Listed are 9 crystals that contain iron. For each, mean nearest-neighbour distance, density and maximum atomic spin moment were calculated with LDA, using VASP.

| crystal | mean nearest-neighbour distance (Å) | density (g/cm³) | max. spin moment of an atom (μB) |
|---|---|---|---|
| FeGe2 (P4/mmm) | 2.45 | 7.998 | 0.094 |
| Fe2Ni3 (R-3m) | 2.37 | 9.700 | 0.285 |
| Fe4Ni (Fmmm) | 2.38 | 9.044 | 2.039 |
| Ca3Fe2O6 (I4/mmm) | 1.97 | 4.481 | 2.155 |
| Fe2NiPt (Pmmm) | 2.44 | 12.857 | 2.534 |
| Fe3Co2Ni (P4/mmm) | 2.39 | 9.010 | 2.561 |
| FePt (CsCl type) | 2.58 | 15.684 | 2.805 |
| BaYFeCuO5 (P4mm) | 2.04 | 6.586 | 3.103 |
| FePd6Si (P4/mmm) | 2.67 | 11.004 | 3.153 |

The largest value of mean nearest-neighbour distance belongs to FePd6Si (2.67 Å), the smallest to Ca3Fe2O6 (1.97 Å). In most cases, the larger the mean nearest-neighbour distance, the higher the density. One exception: mean nearest-neighbour distance is 2.45 Å for FeGe2 and 2.37 Å for Fe2Ni3, while density is 7.998 g/cm³ for FeGe2 and 9.700 g/cm³ for Fe2Ni3, so the density of FeGe2 is lower despite its larger mean nearest-neighbour distance.